Below are the formation energy, density and mean nearest-neighbour distance of 9 crystals of space group C2/m that contain selenium. The values are results of PBE+D3(BJ) calculations carried out with VASP.

| crystal | formation energy (eV/atom) | density (g/cm³) | mean nearest-neighbour distance (Å) |
|---|---|---|---|
| Bi2Sb4Te3Se6 | -0.235 | 6.820 | 2.88 |
| Sn2TeSe3 | -0.291 | 6.186 | 2.77 |
| ZrSn2Se6 | -0.647 | 5.839 | 2.70 |
| HfSn2Se6 | -0.648 | 6.469 | 2.70 |
| InSe | -0.479 | 6.210 | 2.69 |
| PtSn3Se8 | -0.373 | 6.783 | 2.65 |
| TiSn2Se6 | -0.562 | 5.854 | 2.64 |
| NbWSe4 | -0.696 | 8.031 | 2.55 |
| TaWSeS3 | -0.944 | 7.965 | 2.45 |

With -0.235 eV/atom, Bi2Sb4Te3Se6 has the highest formation energy in the table, while TaWSeS3 has the lowest, -0.944 eV/atom. For most crystals in the table, a higher formation energy corresponds to a larger mean nearest-neighbour distance. One exception is PtSn3Se8. Its formation energy is higher than that of ZrSn2Se6 (-0.373 eV/atom against -0.647 eV/atom), but its mean nearest-neighbour distance, 2.65 Å, is smaller than that of ZrSn2Se6, 2.70 Å. In the series TiSn2Se6 -0.562 eV/atom, ZrSn2Se6 -0.647 eV/atom, HfSn2Se6 -0.648 eV/atom, one element is replaced by the next one down its group, and the formation energy decreases at every step.